**Crystals that contain niobium: computed volume per atom, density and density of states near the Fermi level**

We calculated the volume per atom, density and density of states near the Fermi level of 11 crystals that contain niobium. The method was rSCAN, and the program was VASP 6.6.1. The results are in the table. The mean atomic mass came from the formula alone, not from the calculations.

| crystal | structure | mean atomic mass (u) | volume per atom (Å³) | density (g/cm³) | DOS within 0.2 eV of the Fermi level (states/eV per atom) |
|---|---|---|---|---|---|
| TiNbN2 | C2/m | 42.2 | 10.2 | 6.843 | 0.41 |
| NbCrC2 | R-3m | 42.2 | 10.2 | 6.847 | 0.39 |
| NbC | rock salt | 52.5 | 11.4 | 7.647 | 0.36 |
| TaNbNi6 | Pmm2 | 78.3 | 12.0 | 10.842 | 0.59 |
| Sr2HfNbO6 | P4/mmm | 54.3 | 13.6 | 6.616 | 0.25 |
| NbAl3 | I4/mmm | 43.5 | 15.7 | 4.591 | 0.11 |
| NbRu | P4/mmm | 97.0 | 15.7 | 10.229 | 1.12 |
| Ta2NbGe6 | C222 | 99.0 | 16.1 | 10.190 | 0.36 |
| Nb3Ga | Pm-3n | 87.1 | 17.4 | 8.330 | 1.44 |
| Nb3Au | Pm-3n | 118.9 | 17.9 | 11.011 | 1.43 |
| Ta2NbGe3 | P-3m1 | 112.1 | 18.0 | 10.371 | 0.62 |

The density of states near the Fermi level ranged from 0.11 states/eV per atom for NbAl3 to 1.44 states/eV per atom for Nb3Ga. A higher density of states near the Fermi level generally went with a higher density. This was a tendency, not a strict rule. An exception appeared with Nb3Ga. Its density of states near the Fermi level of 1.44 states/eV per atom exceeded the 0.59 states/eV per atom of TaNbNi6. Its density of 8.330 g/cm³ was nonetheless lower than that of TaNbNi6, which was 10.842 g/cm³. A similar density of states near the Fermi level did not mean a similar density. Nb3Ga and Nb3Au had density of states near the Fermi level values of 1.44 states/eV per atom and 1.43 states/eV per atom, but density values of 8.330 g/cm³ and 11.011 g/cm³.